Calculated mean nearest-neighbour distance and density of states near the Fermi level of crystals of space group P-6m2

For 10 crystals of space group P-6m2, the mean nearest-neighbour distance and density of states near the Fermi level listed here were obtained from calculations with PW91, carried out in GPAW.

| crystal | mean nearest-neighbour distance (Å) | DOS within 0.2 eV of the Fermi level (states/eV per atom) |
|---|---|---|
| AlAu2Sn | 2.7575 | 0.3 |
| TaPbSe2 | 2.7250 | 0.4 |
| TaCdSe2 | 2.7028 | 0.6 |
| Zr4AlCdC2 | 2.5010 | 0.6 |
| Zr4AlInC2 | 2.5001 | 0.3 |
| TaNbCo6 | 2.4883 | 1.0 |
| TiTaCo6 | 2.4805 | 1.2 |
| ZrHfN2 | 2.2814 | 0.3 |
| ZrTiN2 | 2.1973 | 0.3 |
| InCuO2 | 2.1859 | 0.5 |

The 4 crystals that contain tantalum have a mean density of states near the Fermi level of 0.8 states/eV per atom, while the remaining crystals have a mean of 0.4 states/eV per atom. For the crystals listed, knowledge of the density of states near the Fermi level gives little indication of the mean nearest-neighbour distance.